Density, band gap and mean nearest-neighbour distance across a set of crystals of space group P3m1 that contain hydrogen

The table summarizes r2SCAN results from GPAW for the density, band gap and mean nearest-neighbour distance of 10 crystals of space group P3m1 that contain hydrogen. Note on the columns: the mean atomic mass is derived from the formula, not from the calculations.

| crystal | density (g/cm³) | mean atomic mass (u) | band gap (eV) | mean nearest-neighbour distance (Å) |
|---|---|---|---|---|
| SrAlGeH | 4.0 | 47.06 | 1.024 | 2.120 |
| SrGaSiH | 4.1 | 46.61 | 0.727 | 2.119 |
| KYMgH6 | 2.7 | 17.60 | 2.338 | 2.021 |
| KMgBiH6 | 3.2 | 30.94 | 2.841 | 1.913 |
| BaAlGeH | 4.6 | 59.49 | 0.991 | 2.153 |
| GaGePbH | 7.6 | 87.64 | 0.000 | 2.120 |
| CsMgBiH6 | 3.5 | 41.36 | 3.111 | 1.941 |
| KLaMgH6 | 3.3 | 23.15 | 3.247 | 2.064 |
| SrGaSnH | 5.2 | 69.27 | 0.779 | 2.190 |
| GaSnPbH | 7.7 | 99.16 | 0.000 | 2.175 |

There is a general trend for the density to be lower where the band gap is larger. Still, there are departures from the trend, such as CsMgBiH6 and KYMgH6. Here CsMgBiH6 has the larger band gap, at 3.111 eV against 2.338 eV, while its density is higher, at 3.5 g/cm³ against 2.7 g/cm³. Of the crystals in the table, 4 contain magnesium. Their mean band gap is 2.884 eV, against 0.587 eV for the others.

It is worth keeping in mind that such calculations say nothing about whether every one of these crystals can be made. Some are known only on paper.